**Computed distance to the site's neighbours, density of states near the Fermi level and change in volume per atom of point defects in crystals that contain nickel**

This memo covers 16 point defects in crystals that contain nickel. For each, distance to the site's neighbours, density of states near the Fermi level and change in volume per atom were calculated with PBEsol, using the unnamed plane-wave code.

```
crystal,crystal structure,defect,mean distance to neighbours (Å),DOS within 0.4 eV of the Fermi level (states/eV per atom),change in volume (%)
Al3Ni,Cmmm,12.5% Pd,2.753,0.42,0.993
NiPtSi2,Pm,8.33% Ge,2.701,0.28,0.916
Ni2CuAu3Sn2,Amm2,"Zn-doped, cell of 32 atoms",2.670,0.48,0.686
Ta2Ni,I4/mcm,"Zn-doped, cell of 24 atoms",2.613,0.91,0.808
CoNiSiGe,Pmn2_1,25% Ga,2.603,0.36,4.410
FeCoNiPt,Pmmm,"Al-doped, cell of 32 atoms",2.603,0.81,0.605
Ni2Pd2SiGe3,Pm,"Al-doped, cell of 32 atoms",2.573,0.32,0.261
CaZnNiP2,I-4m2,"Pt-doped, cell of 25 atoms",2.511,0.39,1.561
FeCoNi,I4mm,"Mn-doped, cell of 27 atoms",2.497,1.09,0.855
FeNi3,Cu3Au type,"Mn-doped, cell of 32 atoms",2.486,0.89,0.552
AlNi,CsCl type,6.25% Ga,2.481,0.43,0.138
Al4Ni3Rh,P4/mmm,"Mn-doped, cell of 32 atoms",2.461,0.49,0.034
MnFe2NiB2,Fmm2,"Li-doped, cell of 36 atoms",2.458,0.73,-0.100
CoNi3Si4,Pm,"Ge-doped, cell of 32 atoms",2.440,0.29,0.691
ZrNi2Si2,I4/mmm,5.56% Ga,2.326,0.62,0.467
Al2NiO4,spinel,"Cu-doped, cell of 28 atoms",1.968,0.42,0.086
```

The distance to the site's neighbours of Al3Ni with 12.5% Pd is the largest in the set (2.753 Å). The distance to the site's neighbours of Cu-doped Al2NiO4 is the smallest (1.968 Å). Crystals with a larger distance to the site's neighbours mostly have a larger change in volume per atom as well. Zn-doped Ni2CuAu3Sn2 and Pt-doped CaZnNiP2 do not fit. With 2.670 Å against 2.511 Å, Zn-doped Ni2CuAu3Sn2 has the larger distance to the site's neighbours. Its change in volume per atom, 0.686 %, is nonetheless smaller than that of Pt-doped CaZnNiP2, 1.561 %. Al-doped Ni2Pd2SiGe3 and Ge-doped CoNi3Si4 are another exception. Al-doped Ni2Pd2SiGe3 has the larger distance to the site's neighbours (2.573 Å against 2.440 Å), but its change in volume per atom is smaller (0.261 % against 0.691 %). CoNiSiGe with 25% Ga (2.603 Å) and Al-doped Ni2Pd2SiGe3 (2.573 Å) are close in distance to the site's neighbours. Their change in volume per atom values, 4.410 % and 0.261 %, are well apart.